The table lists the maximum shift of a host atom and defect formation energy of 7 point defects in crystals that contain silicon, calculated with PBEsol in GPAW.

| crystal | crystal structure | defect | max. shift of a host atom (Å) | defect formation energy (eV) |
|---|---|---|---|---|
| Ti3NbSi2C2 | Pmm2 | Si-on-Nb antisite, cell of 32 atoms | 0.28 | 0.3 |
| Si3Ge4Sn | P3m1 | Ge vacancy (next to 1 Ge and 3 Sn), cell of 31 atoms | 0.43 | 0.8 |
| SiGe | Imm2 | Si vacancy (site 3 of 5), cell of 29 atoms | 0.24 | 2.7 |
| SiGe3 | P-6m2 | Ge vacancy (next to 1 Ge and 3 Si), cell of 31 atoms | 0.36 | 3.0 |
| Si3Ge | Pmn2_1 | Si interstitial, +1.5% biaxial strain in the (001) plane, cell of 33 atoms | 0.21 | 3.2 |
| Si3N4 | P31c | N vacancy (site 2 of 4), cell of 27 atoms | 0.09 | 3.5 |
| SnSiO4 | Cmmm | O vacancy (3-fold site), cell of 23 atoms | 0.23 | 3.9 |

The table shows a tendency for the maximum shift of a host atom to decrease as the defect formation energy increases. The Ge vacancy in Si3Ge4Sn breaks the pattern relative to the Si-on-Nb antisite in Ti3NbSi2C2. Its defect formation energy is higher (0.8 eV against 0.3 eV), and still its maximum shift of a host atom is larger (0.43 Å against 0.28 Å). The maximum shift of a host atom ranges from 0.09 Å for the N vacancy in Si3N4 to 0.43 Å for the Ge vacancy in Si3Ge4Sn. The defects are neutral, and their energies refer to atoms exchanged with the pure elements.